For 12 crystals that contain platinum, the density, formation energy and volume per atom were calculated with PBEsol, using VASP 6.6.1, and are summarised in the table. The mean atomic mass follows directly from the formula of each crystal and is not a calculated result.

| crystal | mean atomic mass (u) | density (g/cm³) | formation energy (eV/atom) | volume per atom (Å³) |
|---|---|---|---|---|
| BaPtBi (P2_13) | 180.5 | 9.491 | −0.666 | 31.6 |
| NbPtSi (Pnma) | 105.4 | 11.689 | −0.874 | 15.0 |
| Fe3Ni5Pt4 (Pmmm) | 103.4 | 13.912 | −0.157 | 12.3 |
| CuPt (P4/mmm) | 129.3 | 16.176 | −0.115 | 13.3 |
| CoPt3Si4 (Cmc2_1) | 94.6 | 11.203 | −0.731 | 14.0 |
| MnFeNi5Pt (Pmmm) | 74.9 | 10.899 | −0.127 | 11.4 |
| MnCo2Ni4PtB8 (Cm) | 43.1 | 8.796 | −0.328 | 8.1 |
| Pt4SiSn3 (Pm) | 145.6 | 13.255 | −0.556 | 18.2 |
| La3Pt3Sb4 (I-43d) | 148.9 | 10.119 | −1.089 | 24.4 |
| MnCr2Ni2Pt3 (Cmmm) | 107.7 | 13.767 | −0.077 | 13.0 |
| NiPt7Si5Ge3 (Pm) | 111.4 | 12.309 | −0.627 | 15.0 |
| CoPtSi2 (P4mm) | 77.5 | 10.148 | −0.566 | 12.7 |

- The largest volume per atom in the table is found for BaPtBi (31.6 Å³), the smallest for MnCo2Ni4PtB8 (8.1 Å³).
- The volume per atom and the mean atomic mass tend to rise together, with a larger volume per atom usually accompanied by a higher mean atomic mass.
- The tendency does not hold for NbPtSi compared with CuPt. With volume per atom values of 15.0 Å³ and 13.3 Å³, their mean atomic masses are 105.4 u and 129.3 u, so the mean atomic mass of NbPtSi is lower.
- Another exception is given by CoPt3Si4 and MnCr2Ni2Pt3. Although CoPt3Si4 has a larger volume per atom than MnCr2Ni2Pt3, 14.0 Å³ versus 13.0 Å³, a mean atomic mass of 94.6 u is computed for it, which is lower than the 107.7 u of MnCr2Ni2Pt3.

These results do not show that every crystal listed can be made. Some of them exist only on paper.